The table lists the calculated density, volume per atom and formation energy of 15 crystals of space group Fmmm, obtained with PBE in VASP 6.6.1.

| crystal | density (g/cm³) | volume per atom (Å³) | formation energy (eV/atom) |
|---|---|---|---|
| Cs3Na3Br2O2 | 3.601 | 30.41 | -1.318 |
| In2TeS | 5.236 | 30.87 | -0.334 |
| Ti6TaNbSi8 | 5.438 | 15.00 | -0.468 |
| GaInTeSe | 5.528 | 29.37 | -0.386 |
| TiTa2Al9 | 5.665 | 15.94 | -0.355 |
| GaTlTeSe | 6.596 | 30.25 | -0.457 |
| TaAlN2O | 6.837 | 12.24 | -0.889 |
| ScCoSn | 6.838 | 18.02 | -0.273 |
| ZrTi2Zn2Sn2 | 7.029 | 18.73 | -0.301 |
| Zr2Mo | 7.570 | 20.36 | 0.071 |
| MnFe2Co2 | 8.426 | 11.21 | 0.064 |
| TiTa3Si4 | 9.359 | 15.59 | -0.311 |
| AlCuPt | 9.828 | 16.09 | -0.293 |
| Ta2W3 | 17.952 | 16.90 | -0.040 |
| VRe4 | 17.977 | 14.70 | 0.075 |

Of the crystals listed, VRe4 has the highest formation energy (0.075 eV/atom) and Cs3Na3Br2O2 the lowest formation energy (-1.318 eV/atom). A higher formation energy tends to go with a higher density. Although the formation energy of In2TeS is higher than that of TaAlN2O (-0.334 eV/atom against -0.889 eV/atom), its density is lower (5.236 g/cm³ against 6.837 g/cm³).